Calculations with PBEsol in GPAW were made for 9 crystals that contain oxygen, and the band gap and formation energy obtained from them are listed below. No calculation was needed for the mean atomic mass, which was obtained from the formula of each crystal.

| crystal | band gap (eV) | mean atomic mass (u) | formation energy (eV/atom) |
|---|---|---|---|
| Mg2ZnSnO4 (P4/mmm) | 0.000 | 37.09 | -1.7130 |
| MoO2 (rutile) | 0.000 | 42.65 | -1.7986 |
| Zr2HfTaO8 (C222) | 0.000 | 55.82 | -3.2371 |
| Zn2SnO4 (I-42d) | 0.901 | 44.78 | -1.4561 |
| Zr3PbO8 (Cmmm) | 1.508 | 50.74 | -2.8151 |
| Ti3Pb2O8 (C2/m) | 1.527 | 52.77 | -2.5164 |
| Hf3Si2Ge2SnO16 (Pmm2) | 1.741 | 46.32 | -2.5394 |
| HfTi2Pb3O9 (Cmm2) | 2.053 | 69.32 | -2.4268 |
| ZnSnBi2O6 (R3) | 2.996 | 69.80 | -1.4176 |

Crystals with a higher mean atomic mass tended to have a larger band gap as well. This did not hold for Zr2HfTaO8 and Hf3Si2Ge2SnO16. The mean atomic mass of Zr2HfTaO8 was higher (55.82 u against 46.32 u), while its band gap was smaller (0.000 eV against 1.741 eV).

Band gaps calculated with PBEsol are usually smaller than measured ones.